## Calculated work function and mean nearest-neighbour distance for single layers

Each row holds one of 10 single layers, with its work function and mean nearest-neighbour distance as calculated by r2SCAN+rVV10 in VASP 6.6.1.

| crystal | work function (eV) | mean nearest-neighbour distance (Å) |
|---|---|---|
| NbWTe4 | 5.1 | 2.74 |
| PtS | 5.5 | 2.31 |
| TaSe2 | 5.6 | 2.60 |
| ZrCl | 3.8 | 2.64 |
| IrO2 | 6.7 | 2.02 |
| ZrHfSn2Te8 | 5.2 | 2.90 |
| HfTaTe2S2 | 4.7 | 2.60 |
| TiBrO | 4.9 | 2.21 |
| C | 4.3 | 1.42 |
| RuO2 | 6.6 | 1.99 |

Knowing the work function of a crystal here tells little about its mean nearest-neighbour distance. ZrCl shows the smallest work function (3.8 eV), while IrO2 shows the largest (6.7 eV). Averaged over the 3 crystals that contain oxygen, the work function comes to 6.1 eV. The other crystals give a mean of 4.9 eV.